## Results for crystals of space group Pmn2_1 that contain oxygen: band gaps

The table lists the band gaps of 14 crystals of space group Pmn2_1 that contain oxygen, calculated with PBE in GPAW 26.7.0. The column for mean atomic mass is taken from the formula of each crystal rather than calculated.

<table>
<tr><th>crystal</th><th>mean atomic mass (u)</th><th>band gap (eV)</th></tr>
<tr><td>CuSO4</td><td>26.6</td><td>0.000</td></tr>
<tr><td>Ni3O2F4</td><td>31.6</td><td>0.000</td></tr>
<tr><td>TiNbO4</td><td>34.1</td><td>0.000</td></tr>
<tr><td>Fe2OF3</td><td>30.8</td><td>0.000</td></tr>
<tr><td>TiCO4</td><td>20.6</td><td>0.745</td></tr>
<tr><td>TiGeO4</td><td>30.7</td><td>1.559</td></tr>
<tr><td>TiSiO4</td><td>23.3</td><td>1.674</td></tr>
<tr><td>TiSnO4</td><td>38.4</td><td>1.765</td></tr>
<tr><td>ZrGeO4</td><td>38.0</td><td>1.768</td></tr>
<tr><td>ZrSnO4</td><td>45.7</td><td>2.064</td></tr>
<tr><td>NbAsO4</td><td>38.6</td><td>2.846</td></tr>
<tr><td>Sc2ZrPbO6</td><td>48.4</td><td>3.034</td></tr>
<tr><td>NbBiO4</td><td>61.0</td><td>3.268</td></tr>
<tr><td>PbSO4</td><td>50.5</td><td>4.048</td></tr>
</table>

The band gap and the mean atomic mass tend to rise together: where the band gap is larger, the mean atomic mass is usually higher. TiSiO4 and TiNbO4 break the pattern. TiSiO4 has the larger band gap, 1.674 eV to 0.000 eV, but its mean atomic mass is lower, 23.3 u to 34.1 u. In the series TiCO4 0.745 eV, TiSiO4 1.674 eV, TiGeO4 1.559 eV, TiSnO4 1.765 eV, the band gap does not change in one direction only.